**Crystals of space group P4/mmm that contain gold and their bulk modulus, Young's modulus, elastic constant C11 and volume per atom**

This table presents the bulk modulus, Young's modulus, elastic constant C11 and volume per atom of 11 crystals of space group P4/mmm that contain gold. The values were computed with MACE-MPA-0 using MACE 0.3.16.

| crystal | bulk modulus (GPa) | Young's modulus (GPa) | C11 (GPa) | volume per atom (Å³) |
|---|---|---|---|---|
| Ca2GaAuO4 | 97.8 | 89.90 | 214 | 13.53 |
| MgZnNiAu | 87.0 | 88.85 | 138 | 15.25 |
| AuPd2Sn | 124.5 | 86.27 | 165 | 17.56 |
| Y3Zn2Au | 64.5 | 84.35 | 99 | 23.14 |
| Mg2NiAu | 81.3 | 83.25 | 136 | 16.18 |
| BaYAu2O5 | 92.7 | 71.71 | 232 | 15.44 |
| LiAu2N | 62.7 | 57.78 | 147 | 18.07 |
| GaAu5P | 92.4 | 20.66 | 107 | 18.25 |
| AlInAu6 | 113.3 | 19.09 | 122 | 18.08 |
| Cs2AuBiI6 | 15.0 | 18.27 | 44 | 47.24 |
| Cs2YAuI6 | 11.6 | 17.01 | 38 | 47.45 |

As a rule, those crystals whose volume per atom is larger have an elastic constant C11 that is lower. An exception is AuPd2Sn compared with MgZnNiAu. Its volume per atom is larger: 17.56 Å³ versus 15.25 Å³. Its elastic constant C11 is higher: 165 GPa versus 138 GPa. With volumes per atom of 15.25 Å³ and 15.44 Å³, MgZnNiAu and BaYAu2O5 are almost alike in this respect, whereas their elastic constants C11, 138 GPa and 232 GPa, are clearly apart.